We calculate the maximum zone-centre phonon frequency without LO shift, lattice parameter a and shear modulus of 15 crystals of space group P-6m2 that contain nitrogen with r2SCAN, using the unnamed code, and collect the results below.

```json
[
  {"crystal": "Zr3MoN4", "max. phonon at Γ, no LO shift (cm⁻¹)": 591.75, "a (Å)": 3.097, "shear modulus (GPa)": 128.47},
  {"crystal": "TiNb3C2N2", "max. phonon at Γ, no LO shift (cm⁻¹)": 720.67, "a (Å)": 3.030, "shear modulus (GPa)": 128.56},
  {"crystal": "Hf3MoN4", "max. phonon at Γ, no LO shift (cm⁻¹)": 620.45, "a (Å)": 3.069, "shear modulus (GPa)": 129.85},
  {"crystal": "HfMo3N4", "max. phonon at Γ, no LO shift (cm⁻¹)": 633.72, "a (Å)": 2.939, "shear modulus (GPa)": 145.64},
  {"crystal": "TiNb2CN2", "max. phonon at Γ, no LO shift (cm⁻¹)": 650.64, "a (Å)": 2.972, "shear modulus (GPa)": 159.13},
  {"crystal": "HfTi2NbN4", "max. phonon at Γ, no LO shift (cm⁻¹)": 681.97, "a (Å)": 3.002, "shear modulus (GPa)": 160.05},
  {"crystal": "Zr3HfN4", "max. phonon at Γ, no LO shift (cm⁻¹)": 633.62, "a (Å)": 3.176, "shear modulus (GPa)": 160.54},
  {"crystal": "ZrTaNb2N4", "max. phonon at Γ, no LO shift (cm⁻¹)": 656.68, "a (Å)": 3.007, "shear modulus (GPa)": 195.81},
  {"crystal": "Ta2MoN3", "max. phonon at Γ, no LO shift (cm⁻¹)": 605.18, "a (Å)": 2.924, "shear modulus (GPa)": 205.56},
  {"crystal": "VMo3N4", "max. phonon at Γ, no LO shift (cm⁻¹)": 589.27, "a (Å)": 2.830, "shear modulus (GPa)": 206.91},
  {"crystal": "NbMo3N4", "max. phonon at Γ, no LO shift (cm⁻¹)": 616.06, "a (Å)": 2.872, "shear modulus (GPa)": 229.19},
  {"crystal": "TaMo3N4", "max. phonon at Γ, no LO shift (cm⁻¹)": 627.57, "a (Å)": 2.871, "shear modulus (GPa)": 236.51},
  {"crystal": "NbMo2CN2", "max. phonon at Γ, no LO shift (cm⁻¹)": 672.51, "a (Å)": 2.912, "shear modulus (GPa)": 241.16},
  {"crystal": "NbW2CN2", "max. phonon at Γ, no LO shift (cm⁻¹)": 694.97, "a (Å)": 2.910, "shear modulus (GPa)": 250.45},
  {"crystal": "Ta2VN3", "max. phonon at Γ, no LO shift (cm⁻¹)": 649.84, "a (Å)": 2.885, "shear modulus (GPa)": 253.65}
]
```

In general, where the lattice parameter a is larger, the shear modulus is lower. One exception is NbW2CN2 compared with VMo3N4. Its lattice parameter a is larger (2.910 Å against 2.830 Å), while its shear modulus is higher (250.45 GPa against 206.91 GPa). The pair of Zr3HfN4 and TiNb3C2N2 likewise runs against the trend. Although Zr3HfN4 has a larger lattice parameter a (3.176 Å, against 3.030 Å), its shear modulus is higher, at 160.54 GPa compared with 128.56 GPa for TiNb3C2N2. The shear modulus ranges from 128.47 GPa for Zr3MoN4 up to 253.65 GPa for Ta2VN3. Replacing one element by the next in its group raises the shear modulus each time: VMo3N4 206.91 GPa, NbMo3N4 229.19 GPa, TaMo3N4 236.51 GPa.